This page lists the formation energy and volume per atom of 12 crystals of space group C2/m. I calculated all values with PET-MAD-S 1.6 in UPET 0.3.1.

| crystal | formation energy (eV/atom) | volume per atom (Å³) |
|---|---|---|
| AlIn2Sb2As | −0.0109 | 26.31 |
| AlCdIr4B4 | −0.3372 | 11.88 |
| TaMoAs3 | −0.3980 | 18.50 |
| BaSrGa8 | −0.5057 | 21.56 |
| HfW2SnS8 | −0.8727 | 21.56 |
| HfTiSn2S8 | −1.0683 | 22.68 |
| Hf3P4 | −1.1835 | 19.95 |
| ZrHf2SnS8 | −1.4822 | 23.51 |
| Ca4NbPS8 | −1.4846 | 22.59 |
| Ca4ScNbSe8 | −1.6588 | 27.01 |
| Sr4ScNbSe8 | −1.7858 | 28.86 |
| Ba4ScNbSe8 | −1.9416 | 30.59 |

Crystals with a larger volume per atom mostly have a lower formation energy, though not in every case. One exception is AlIn2Sb2As: its volume per atom is larger than that of Hf3P4 (26.31 Å³ against 19.95 Å³), yet its formation energy is higher (−0.0109 eV/atom against −1.1835 eV/atom). Of the entries, 4 contain niobium. Their mean formation energy is −1.7177 eV/atom, while the other crystals come to −0.7323 eV/atom.